Using VASP 6.6.1 and PBEsol+D3(BJ), we determined the volume per atom and band gap of 8 crystals that contain strontium. The table summarizes these results.

```
crystal         structure  volume per atom (Å³)  band gap (eV)
Sr3BiAs             Pm-3m                37.318           0.00
Sr3SbAs             Pm-3m                36.734           0.21
Sr3BiP              Pm-3m                35.459           0.00
SrAlSiH              P3m1                17.572           0.32
SrSnO3   cubic perovskite                13.231           1.53
SrSnO3               Imma                13.076           2.03
SrSnO3               Pnma                13.065           2.13
SrSnO3             I4/mcm                13.047           2.02
```

For the 4 crystals that contain oxygen, the mean band gap came to 1.93 eV. For the remaining crystals it came to 0.13 eV. In general, a larger volume per atom went together with a smaller band gap, although not in every case. The tendency did not hold for Sr3SbAs compared with Sr3BiP: with a larger volume per atom (36.734 Å³ against 35.459 Å³), Sr3SbAs had a larger band gap, 0.21 eV against 0.00 eV.